The following table gives calculated values for 8 films with (11-20) faces that contain phosphorus. The mean nearest-neighbour distance and surface energy were computed with PET-OMAD-S, and all runs were performed with UPET 0.3.1.

\begin{tabular}{lrrrr}
\hline
crystal & crystal structure & film & mean nearest-neighbour distance (Å) & surface energy (J/m²) \\
\hline
Al3GaP2N2(11-20) & P3m1 & 8.7 Å & 2.0378 & 0.529 \\
AlGa4P5(11-20) & R3m & 5.8 Å & 2.3295 & 0.946 \\
Al3As2P(11-20) & P3m1 & 7.9 Å & 2.3875 & 0.838 \\
TaNbP2(11-20) & P-6m2 & 4.9 Å & 2.4747 & 2.357 \\
In2AsP(11-20) & R3m & 10.6 Å & 2.5646 & 0.592 \\
In3SbP2(11-20) & P3m1 & 8.6 Å & 2.5793 & 0.499 \\
In3SbAsP(11-20) & P3m1 & 6.5 Å & 2.6166 & 0.507 \\
BiP(11-20) & R3m & 8.1 Å & 2.6902 & 0.445 \\
\hline
\end{tabular}

Crystals with a larger mean nearest-neighbour distance tend to have a lower surface energy, although the relation is not strict. One departure from the trend concerns TaNbP2(11-20) and Al3GaP2N2(11-20). With a mean nearest-neighbour distance of 2.4747 Å, TaNbP2(11-20) lies above Al3GaP2N2(11-20) at 2.0378 Å, but its surface energy, 2.357 J/m², is higher than that of Al3GaP2N2(11-20), 0.529 J/m². The values of mean nearest-neighbour distance are bounded by those of BiP(11-20) and Al3GaP2N2(11-20), at 2.6902 Å and 2.0378 Å respectively.